### Calculated Debye temperature, density and Young's modulus of crystals that contain silicon

Here we look at 13 crystals that contain silicon. For each of them the table gives the Debye temperature, density and Young's modulus, calculated with PBEsol in Quantum ESPRESSO 7.5.

| crystal | elastic Debye temperature (K) | density (g/cm³) | Young's modulus (GPa) |
|---|---|---|---|
| MoSi2 (P6_222) | 697.41 | 6.377 | 387.2 |
| Ti2SiSnO8 (Pmmm) | 723.60 | 4.995 | 288.8 |
| AlIn2Si3C3N3 (P31m) | 696.31 | 4.930 | 282.2 |
| TiSi2 (Cmcm) | 723.23 | 4.142 | 274.2 |
| TiSi (Pnma) | 667.27 | 4.351 | 259.5 |
| ZnSiN2 (P3m1) | 672.65 | 4.839 | 243.3 |
| TiPdSi (Pnma) | 502.30 | 6.984 | 243.1 |
| HfSi2GeO8 (C222) | 531.78 | 5.775 | 187.8 |
| Ca6SiGeN2 (Fm-3m) | 450.92 | 2.863 | 101.2 |
| SrSi2 (I4_1/amd) | 397.35 | 3.616 | 100.7 |
| SiSn (Pmma) | 293.16 | 4.590 | 81.3 |
| CaScSiH (P-6m2) | 404.37 | 2.557 | 69.0 |
| Sr2Si (antifluorite) | 241.42 | 3.152 | 45.7 |

- The Debye temperature ranges from 241.42 K for Sr2Si to 723.60 K for Ti2SiSnO8.
- If we compare the Debye temperature with the Young's modulus, we see a general tendency for a higher Debye temperature to come with a higher Young's modulus.
- An exception is Ti2SiSnO8. Its Debye temperature (723.60 K) is higher than that of MoSi2 (697.41 K), while its Young's modulus (288.8 GPa) is lower than that of MoSi2 (387.2 GPa).
- If we take the 4 crystals that contain titanium, their mean Debye temperature is 654.10 K. For the remaining crystals it is 487.26 K.